Mean nearest-neighbour distance and surface energy across films that contain indium

I ran MACE-MPA-0+D3(BJ) calculations in MACE for 18 films that contain indium. The table gives their mean nearest-neighbour distance and surface energy.

| crystal | crystal structure | film | mean nearest-neighbour distance (Å) | surface energy (J/m²) |
|---|---|---|---|---|
| InCu3O2(100) | P2 | 9.1 Å | 1.91 | 0.75 |
| Al2In2PN3(010) | Cm | 3.5 Å | 1.93 | 1.20 |
| InGaZnO4(11-20) | R3m | 6.7 Å | 1.96 | 1.27 |
| GaInO3(0001) | R-3 | 4.7 Å | 2.00 | 1.58 |
| Sc2GaInO6(10-10) | P-3m1 | 11.7 Å | 2.03 | 1.10 |
| In2O3(0001) | R-3c | 14.8 Å | 2.11 | 1.47 |
| InN(11-20) | wurtzite | 7.1 Å | 2.13 | 1.60 |
| Ba3In2O6(101) | I4/mmm | 8.2 Å | 2.27 | 0.87 |
| GaIn2AsP2(010) | Imm2 | 18.4 Å | 2.45 | 0.86 |
| AlInAs2(11-20) | R3m | 6.3 Å | 2.48 | 0.74 |
| In4AsP3(11-20) | R3m | 4.2 Å | 2.52 | 0.65 |
| GaIn2As3(100) | I-4m2 | 6.3 Å | 2.55 | 0.71 |
| In6SbAs2P3(10-10) | P31m | 19.2 Å | 2.58 | 0.62 |
| In5Sb2AsP2(11-20) | R3m | 4.4 Å | 2.60 | 0.54 |
| InAs(11-20) | wurtzite | 8.7 Å | 2.64 | 0.61 |
| Al2Ga2InSb5(11-20) | R3m | 6.7 Å | 2.65 | 0.64 |
| In2SbAs(11-20) | R3m | 6.8 Å | 2.68 | 0.60 |
| In5Sb2As3(11-20) | R3m | 8.9 Å | 2.68 | 0.58 |

Crystals with a higher surface energy mostly have a smaller mean nearest-neighbour distance. It is a tendency, not a strict rule. Compare InN(11-20) with InCu3O2(100). InN(11-20) has the higher surface energy of the two, 1.60 J/m² against 0.75 J/m². Its mean nearest-neighbour distance is still larger, 2.13 Å against 1.91 Å. 9 crystals in the table contain arsenic. Their mean surface energy is 0.66 J/m², against 1.16 J/m² for the others.